This table covers 11 crystals that contain germanium and gives estimated Vickers hardness, Poisson's ratio and longitudinal speed of sound for each. The values come from PET-OMat-S calculations run in UPET 0.3.1.

<table>
<tr><th>crystal</th><th>estimated Vickers hardness (GPa)</th><th>Poisson's ratio</th><th>longitudinal speed of sound (km/s)</th></tr>
<tr><td>Si8GeSn3 (Cm)</td><td>4</td><td>0.281</td><td>5.121</td></tr>
<tr><td>Si3Ge3Sn2 (Pm)</td><td>6</td><td>0.237</td><td>4.918</td></tr>
<tr><td>Si6GeSn5 (P31m)</td><td>6</td><td>0.226</td><td>4.924</td></tr>
<tr><td>Si5Ge5Sn2 (P3m1)</td><td>6</td><td>0.219</td><td>5.250</td></tr>
<tr><td>SiGe2 (P3m1)</td><td>7</td><td>0.202</td><td>5.589</td></tr>
<tr><td>Si3GeC2 (P3m1)</td><td>8</td><td>0.324</td><td>7.332</td></tr>
<tr><td>Ge5C3 (P3m1)</td><td>8</td><td>0.285</td><td>5.643</td></tr>
<tr><td>Si2Ge2SnC (Imm2)</td><td>8</td><td>0.231</td><td>5.783</td></tr>
<tr><td>Si14GeSn (P-42m)</td><td>8</td><td>0.219</td><td>7.384</td></tr>
<tr><td>SiGe5C2 (P-42m)</td><td>9</td><td>0.249</td><td>5.911</td></tr>
<tr><td>Si2Ge5C5 (Pm)</td><td>15</td><td>0.209</td><td>7.399</td></tr>
</table>

Poisson's ratio and longitudinal speed of sound show no clear relation in this table. Si3GeC2 has the highest Poisson's ratio in the table, 0.324. SiGe2 has the lowest Poisson's ratio, 0.202.